The table below covers 12 crystals of space group Pm that contain selenium. The band gaps in it were calculated with PBEsol, using GPAW 26.7.0. We took the structures as relaxed with r2SCAN and then ran the calculations on them. The mean atomic mass isn't something we calculated. It follows directly from the formula.

\begin{tabular}{lrr}
\hline
crystal & band gap (eV) & mean atomic mass (u) \\
\hline
TaNbSe5 & 0.000 & 95.53 \\
Cd4TeSeS2 & 0.196 & 90.04 \\
SnPb3Te2Se2 & 0.399 & 144.18 \\
Zn7HgTe7Se & 0.459 & 101.90 \\
ZnCd3Se4 & 0.550 & 89.81 \\
Zn4TeSeS2 & 0.635 & 66.53 \\
ZnCdSeS & 0.814 & 72.21 \\
Li2YSbTeSe3 & 0.994 & 73.63 \\
Zr3TiSe2O6 & 1.009 & 47.96 \\
Li2YSbTe3Se & 1.015 & 85.79 \\
KNaH2Se2 & 2.290 & 37.01 \\
KNaH2SeS & 2.519 & 29.19 \\
\hline
\end{tabular}

Now compare band gap with mean atomic mass: crystals with a larger band gap mostly have a lower mean atomic mass. Against the trend, Li2YSbTe3Se has a larger band gap than Zn4TeSeS2, 1.015 eV against 0.635 eV, and a mean atomic mass that is higher, 85.79 u against 66.53 u. Going by the trend, SnPb3Te2Se2 has the larger band gap, 0.399 eV against 0.000 eV for TaNbSe5, so one would expect the usual ordering in mean atomic mass. It does not hold here either, since 144.18 u for SnPb3Te2Se2 is higher than 95.53 u for TaNbSe5. The band gap spans from 0.000 eV for TaNbSe5 up to 2.519 eV for KNaH2SeS.